A table of point defects in crystals that contain aluminium and their defect formation energy, outward shift of the neighbours and density of states near the Fermi level

The unnamed code was used to compute the defect formation energy, outward shift of the neighbours and density of states near the Fermi level of 7 point defects in crystals that contain aluminium with r2SCAN+D3(BJ)-ATM. The table collects the results.

| crystal | crystal structure | defect | defect formation energy (eV) | mean outward shift of neighbours (Å) | DOS within 0.4 eV of the Fermi level (states/eV per atom) |
|---|---|---|---|---|---|
| TiTaAlC | P6_3mc | Ti vacancy, cell of 31 atoms | 5.20 | 0.074 | 0.33 |
| ThAl2Au2 | P4/nmm | Au-on-Th antisite, cell of 30 atoms | 4.05 | 0.012 | 0.40 |
| La2Al2I | P6_3/mmc | La vacancy, cell of 39 atoms | 2.97 | 0.007 | 0.45 |
| AlCu3 | Fm-3m | Al vacancy, cell of 31 atoms | 2.04 | -0.127 | 0.26 |
| Al8Mo3 | C2/m | Mo vacancy (11-fold site), cell of 32 atoms | 1.47 | -0.007 | 0.25 |
| ZrAl3 | I4/mmm | Al-on-Zr antisite, cell of 40 atoms | 1.02 | -0.032 | 0.30 |
| AlAg | R-3m | Ag vacancy, cell of 31 atoms | 0.69 | -0.037 | 0.31 |

The Ti vacancy in TiTaAlC has the highest defect formation energy in the table, at 5.20 eV. The Ag vacancy in AlAg has the lowest, at 0.69 eV. The defect formation energy and the outward shift of the neighbours tend to rise together. Where the defect formation energy is higher, the outward shift of the neighbours is usually larger too. The Al vacancy in AlCu3 and the Al-on-Zr antisite in ZrAl3 go against the trend. The defect formation energy is 2.04 eV for the Al vacancy in AlCu3 and 1.02 eV for the Al-on-Zr antisite in ZrAl3. But the outward shift of the neighbours is -0.127 Å for the Al vacancy in AlCu3 and -0.032 Å for the Al-on-Zr antisite in ZrAl3, so it is smaller for the Al vacancy in AlCu3. The defect energies refer to the pure elements as the source and sink of atoms. The defects themselves are neutral.